Table of densities of states near the Fermi level: crystals of two elements

This table holds calculated densities of states near the Fermi level for 10 crystals of two elements. The method is WC, and the program is Quantum ESPRESSO. Before these calculations, each structure was relaxed with PBE. Mean atomic masses are fixed by the formulas and need no calculation.

\begin{tabular}{lrrr}
\hline
crystal & structure & mean atomic mass (u) & DOS within 0.2 eV of the Fermi level (states/eV per atom) \\
\hline
NiSi & P2\_13 & 43.4 & 0.3 \\
Ni3Pt & Cu3Au type & 92.8 & 1.6 \\
HfN & NiAs type & 96.2 & 0.3 \\
WMo6 & C2/m & 108.5 & 0.6 \\
PtSi & P2\_13 & 111.6 & 0.2 \\
FePt & P4/mmm & 125.5 & 0.7 \\
Hg3As2 & Pn-3m & 150.3 & 0.5 \\
BiSb & zinc blende & 165.4 & 0.5 \\
BiTe & R-3m & 168.3 & 0.7 \\
Hg3Bi2 & Pn-3m & 203.9 & 0.6 \\
\hline
\end{tabular}

Density of states near the Fermi level ranges from 0.2 states/eV per atom for PtSi to 1.6 states/eV per atom for Ni3Pt. Here density of states near the Fermi level says little about mean atomic mass.